Here are 14 crystals that contain sulfur. Their minimum direct gaps were calculated with HSE06@PBE in GPAW. Geometries come from an earlier relaxation with PBEsol. The mean atomic mass needs no calculation, just the formula.

| crystal | mean atomic mass (u) | minimum direct gap (eV) |
|---|---|---|
| Zn6TeSe4S (P3m1) | 72.32 | 1.3 |
| Zn6Te3Se2S (Pm) | 80.42 | 1.9 |
| Zn2InAgS4 (I-42m) | 60.21 | 2.2 |
| LiLu4AlS8 (F-43m) | 70.73 | 2.2 |
| AlBiS3 (R3c) | 66.43 | 2.5 |
| Mg4Te2SeS (P-42m) | 57.93 | 2.6 |
| Mg5Cd3S8 (P3m1) | 44.70 | 2.8 |
| Mg3Zn5Se4S4 (Pm) | 52.75 | 2.9 |
| Cs2HgS2 (Pbam) | 106.11 | 3.3 |
| Na3AgS2 (Ibam) | 40.16 | 3.7 |
| MgS (P6_3mc) | 28.18 | 4.5 |
| MgS (zinc blende) | 28.18 | 4.5 |
| Cd2SeSO6 (Pm) | 43.18 | 4.7 |
| RbSO2F (P2_1/m) | 33.70 | 5.7 |

Crystals with a larger minimum direct gap mostly have a lower mean atomic mass. An exception: Cs2HgS2 has a larger minimum direct gap than Zn2InAgS4 (3.3 eV, 2.2 eV), and still its mean atomic mass is higher (106.11 u, 60.21 u). RbSO2F has the largest minimum direct gap (5.7 eV), Zn6TeSe4S the smallest (1.3 eV). Split the table: the 3 crystals that contain tellurium average 1.9 eV in minimum direct gap, the others 3.5 eV.